We calculated the density of states near the Fermi level, density and lattice parameter a for 6 crystals of space group Pm-3m that contain nitrogen, using AM05 in Quantum ESPRESSO, and collected the results in the table that follows. The mean atomic mass is just the formula worked out, not something the calculations produce.

```
crystal,DOS within 0.2 eV of the Fermi level (states/eV per atom),density (g/cm³),a (Å),mean atomic mass (u)
Ta4N,0.670,16.0,4.25,147.6
Hf3CdN4,0.159,12.5,4.54,88.0
Hf3CuN4,0.286,12.4,4.45,81.9
Nb4N,0.944,8.3,4.25,77.1
MgHf3N4,0.148,11.5,4.46,77.0
Mn4N,0.974,7.8,3.68,46.8
```

Looking across the table, a larger lattice parameter a tends to come with a lower density of states near the Fermi level. The tendency does not hold for every pair. Hf3CdN4 has the larger lattice parameter a (4.54 Å against 4.46 Å for MgHf3N4), yet its density of states near the Fermi level of 0.159 states/eV per atom is higher than that of MgHf3N4, at 0.148 states/eV per atom.

The mean lattice parameter a is 4.48 Å for the 3 crystals that contain hafnium and 4.06 Å for all the rest. Hf3CdN4 comes out with the largest lattice parameter a in the table, 4.54 Å, while Mn4N has the smallest, 3.68 Å.